### Computed band gaps across crystals that contain mercury

Calculated band gaps for 12 crystals that contain mercury (MS2, GPAW). Before these runs the structures were relaxed with a different method, PBEsol. Mean atomic mass comes straight from the formula, not from the calculations. Caution: some of these crystals exist only on paper, and the calculations cannot tell which of them can be made.

| crystal | structure | band gap (eV) | mean atomic mass (u) |
|---|---|---|---|
| CaHgAsI | Pmm2 | 1.48 | 110.6 |
| MgZnHgSe3 | Cm | 1.16 | 87.9 |
| MgZnHgTe3 | P3m1 | 0.75 | 112.2 |
| CaZnHgTe3 | P3m1 | 0.68 | 114.8 |
| MgZnHg2Te4 | Pmm2 | 0.57 | 125.2 |
| ZnCdHgTe3 | P3m1 | 0.43 | 126.9 |
| HgTe | P3_221 | 0.40 | 164.1 |
| HgZnTe2 | P3m1 | 0.28 | 130.3 |
| LiHgN | half-Heusler | 0.00 | 73.8 |
| Cs2HgGeBr6 | P4/mmm | 0.00 | 101.8 |
| TiHgPd2 | Heusler | 0.00 | 115.3 |
| MgHg2 | I4/mmm | 0.00 | 141.8 |

Plotted against the mean atomic mass, the band gap would show no clear pattern for these entries. CaZnHgTe3 and TiHgPd2 have nearly the same mean atomic mass (114.8 u and 115.3 u) but clearly different band gaps (0.68 eV and 0.00 eV).